Crystals of space group R3m: Debye temperature, basal-plane lattice thermal conductivity at 300 K, elastic constant C33 and Young's modulus

The following table gives the Debye temperature, basal-plane lattice thermal conductivity at 300 K, elastic constant C33 and Young's modulus of 7 crystals of space group R3m, as calculated with PET-OMAD-S in UPET.

| crystal | elastic Debye temperature (K) | basal-plane lattice thermal conductivity at 300 K (W/(m K)) | C33 (GPa) | Young's modulus (GPa) |
|---|---|---|---|---|
| AlGaB2N4 | 910 | 44.4 | 657 | 342.1 |
| Sc3GaInN5 | 610 | 8.3 | 370 | 251.7 |
| AlIn4N5 | 402 | 54.6 | 270 | 146.1 |
| Si3Ge11 | 351 | 31.8 | 140 | 105.2 |
| AlGa2In2P5 | 351 | 31.1 | 144 | 93.5 |
| GeSe | 253 | 4.5 | 37 | 65.0 |
| AlIn4As5 | 246 | 15.2 | 103 | 67.5 |

In most cases, a higher Young's modulus was accompanied by a higher elastic constant C33. An exception to this tendency was Si3Ge11: its Young's modulus was higher than that of AlGa2In2P5 (105.2 GPa against 93.5 GPa), yet its elastic constant C33 was lower (140 GPa against 144 GPa). The Young's modulus ranged from 65.0 GPa for GeSe to 342.1 GPa for AlGaB2N4.